Summary: maximum zone-centre phonon frequency without LO shift, minimum direct gap, volume per atom and minimum optical phonon frequency of crystals that contain indium

The table lists the maximum zone-centre phonon frequency without LO shift, minimum direct gap, volume per atom and minimum optical phonon frequency of 11 crystals that contain indium, which I calculated with r2SCAN in the unnamed code.

| crystal | structure | max. phonon at Γ, no LO shift (cm⁻¹) | minimum direct gap (eV) | volume per atom (Å³) | min. optical phonon at Γ (cm⁻¹) |
|---|---|---|---|---|---|
| Ga5InN6 | R3 | 694.6 | 1.8 | 12.01 | 125.56 |
| ScInO3 | P6_3/mmc | 651.6 | 3.0 | 12.80 | 72.16 |
| GaInO3 | R32 | 646.7 | 2.5 | 11.15 | 134.27 |
| MgIn2O4 | spinel | 595.9 | 2.6 | 12.78 | 86.52 |
| AlIn3As2P2 | R3m | 427.7 | 0.9 | 25.66 | 40.76 |
| Al3Ga2InAs6 | Pm | 371.3 | 1.4 | 23.70 | 50.18 |
| Ga3In2P5 | I-4m2 | 370.7 | 1.5 | 22.35 | 60.36 |
| Ga2In5P7 | R3m | 369.6 | 1.0 | 24.18 | 33.38 |
| In2S3 | C2/m | 358.7 | 0.9 | 23.91 | -58.43 |
| In5AsP4 | I-4 | 337.5 | 0.8 | 26.28 | 71.08 |
| Al2GaInSb4 | P3m1 | 323.9 | 0.3 | 30.68 | 33.48 |

Broadly, the volume per atom falls as the minimum direct gap rises across the table, though not in every case. This does not hold for ScInO3 and Ga5InN6. With 3.0 eV against 1.8 eV, ScInO3 has the larger minimum direct gap, yet its volume per atom is larger: 12.80 Å³ against 12.01 Å³. Of all entries, Al2GaInSb4 shows the largest volume per atom, at 30.68 Å³, while the smallest volume per atom belongs to GaInO3, at 11.15 Å³. Where the table gives a negative phonon frequency, the frequency is in fact imaginary, which tells me the structure is not stable in this form. I cannot tell from calculations of this kind whether all of these crystals can be made, and some exist only on paper.